The table below lists elastic constant C12, Debye temperature and elastic constant C44 for 14 crystals of space group Fm-3m, calculated with PET-MAD-S 1.6 in UPET 0.3.1.

| crystal | C12 (GPa) | elastic Debye temperature (K) | C44 (GPa) |
|---|---|---|---|
| Cs2SBrF6 | 5.0 | 169 | 3.98 |
| LuYCl6 | 7.2 | 252 | 7.67 |
| Cs2PtCl6 | 8.0 | 138 | 8.53 |
| Cs2CdPbBr6 | 12.6 | 148 | 7.40 |
| Cs2LiLaCl6 | 14.2 | 191 | 11.64 |
| Cs2CdPbF6 | 25.9 | 237 | 14.43 |
| Y6ZnGaC2 | 40.1 | 391 | 50.95 |
| Ba2MgWS6 | 41.3 | 307 | 31.17 |
| InAg7 | 69.0 | 203 | 39.34 |
| ZrZn3 | 75.6 | 245 | 24.00 |
| Nb3Mo | 99.2 | 237 | 24.04 |
| InCu7 | 105.7 | 345 | 85.16 |
| InPd7 | 140.6 | 258 | 62.83 |
| AlRe3 | 269.1 | 262 | 110.57 |

In general, the Debye temperature is higher where the elastic constant C44 is higher. InAg7 and LuYCl6 do not follow the tendency. The elastic constant C44 is 39.34 GPa for InAg7 and 7.67 GPa for LuYCl6, so higher for InAg7, while the Debye temperature of InAg7 (203 K) is lower than that of LuYCl6 (252 K).

Not all of these crystals are known to be obtainable. Such calculations cannot decide this, and some exist only in calculation.